For 12 crystals of four elements, the mean nearest-neighbour distance and maximum zone-centre phonon frequency without LO shift have been calculated with SevenNet-0, using SevenNet. The results are collected in the table below. It should be stated that the mean atomic mass follows from the formula alone and is not a calculated quantity.

| crystal | structure | mean nearest-neighbour distance (Å) | mean atomic mass (u) | max. phonon at Γ, no LO shift (cm⁻¹) |
|---|---|---|---|---|
| BaCdCuPd | F-43m | 3.1316 | 104.93 | 119.15 |
| Cd3Hg3Se2S4 | Cm | 2.6042 | 102.10 | 262.74 |
| Sc2Al2GaAs5 | Imm2 | 2.5015 | 58.82 | 298.86 |
| Sr2ZrGeS6 | P-3m1 | 2.5629 | 53.15 | 365.23 |
| LuPb2AsS6 | P4/mmm | 2.6301 | 85.67 | 388.96 |
| HfTaCrN3 | Imm2 | 2.1202 | 75.58 | 487.04 |
| YScGa2N4 | Cm | 2.1466 | 41.17 | 652.75 |
| Zr3TaGe2C2 | Cmm2 | 2.2187 | 77.99 | 666.43 |
| TiV2WO8 | Pm | 1.9201 | 38.47 | 708.08 |
| MgZr2PbO6 | R3m | 2.0680 | 50.99 | 784.11 |
| CdSiSbN | P3m1 | 2.0686 | 69.07 | 786.71 |
| Si4GeSnC4 | R3m | 1.9704 | 35.17 | 821.08 |

Where the mean nearest-neighbour distance is larger, the maximum zone-centre phonon frequency without LO shift is usually lower. This does not hold for LuPb2AsS6 and Sc2Al2GaAs5. The mean nearest-neighbour distance is 2.6301 Å for LuPb2AsS6 and 2.5015 Å for Sc2Al2GaAs5, while the maximum zone-centre phonon frequency without LO shift is 388.96 cm⁻¹ and 298.86 cm⁻¹, so the maximum zone-centre phonon frequency without LO shift of LuPb2AsS6 is higher. Taking separately the 3 crystals that contain sulfur, one obtains a mean maximum zone-centre phonon frequency without LO shift of 338.98 cm⁻¹. The other crystals give a mean of 591.58 cm⁻¹.